## Crystals of three elements and their density and volume per atom

The table holds 9 crystals of three elements. It lists their density and volume per atom. UPET was used to compute these with PET-OMAD-S. The column for mean atomic mass needs no calculation. It follows directly from the formula.

```
crystal            density (g/cm³)  volume per atom (Å³)  mean atomic mass (u)
ZnSiN2 (P-6m2)                 5.1                  9.96                 30.37
TaNb2B2 (P4/mbm)              10.3                 12.46                 77.68
TaCo2Ir (P4/mmm)              16.1                 12.68                122.76
LiIn2Ir (Heusler)             10.6                 16.74                107.20
AlHgO2 (R-3m)                  9.4                 11.44                 64.89
ZrZnAg2 (Heusler)              9.0                 17.17                 93.09
ZnCd3Te4 (Pm-3m)               7.3                 26.03                114.13
NbVIr6 (Fm-3m)                19.0                 14.14                162.15
Pd4Si3Ge (Pm)                  8.1                 14.85                 72.82
```

Crystals with a higher mean atomic mass mostly have a higher density as well. This is a tendency, not a strict rule. ZnCd3Te4 and TaNb2B2 go against this tendency. ZnCd3Te4 has the higher mean atomic mass, 114.13 u against 77.68 u. Yet its density is lower, 7.3 g/cm³ against 10.3 g/cm³. The atoms of ZnCd3Te4 are heavier than those of TaNb2B2. Yet ZnCd3Te4 is the less dense of the two. Its atoms take up more room, with 26.03 Å³ per atom against 12.46 Å³. Density is the mean atomic mass over the volume per atom. So the larger volume explains the result. Split the table by whether the crystals contain iridium. The 3 that do have a mean density of 15.2 g/cm³. The rest have 8.2 g/cm³. The highest density belongs to NbVIr6, with 19.0 g/cm³. The lowest belongs to ZnSiN2, with 5.1 g/cm³.